Below are 11 crystals that contain oxygen. Their band gaps come from PBEsol calculations run in SIESTA 5.4.2. The mean atomic mass is not a calculated result. It follows directly from the formula.

\begin{tabular}{lrr}
\hline
crystal & mean atomic mass (u) & band gap (eV) \\
\hline
Na2WO4 (spinel) & 41.97 & 5.0 \\
LiTaO2 (P6\_3/mmc) & 54.97 & 1.9 \\
HfO2 (P4\_2/mnm) & 70.16 & 3.8 \\
Co2CuPtO4 (P2/m) & 55.06 & 0.0 \\
BaCo2Bi2O (P4/mmm) & 114.86 & 0.0 \\
La2LuAlO6 (P4/mmm) & 57.58 & 1.1 \\
Nb2VWO8 (Cmm2) & 45.72 & 0.0 \\
Zr2GeSnO8 (I-42m) & 41.81 & 2.2 \\
VO2 (fluorite) & 27.65 & 0.0 \\
AlGaO3 (Pnma) & 28.94 & 2.7 \\
Sc2ZnGeO6 (I4/m) & 32.39 & 2.0 \\
\hline
\end{tabular}

Sorted by band gap, the crystals show no clear pattern in their mean atomic masses.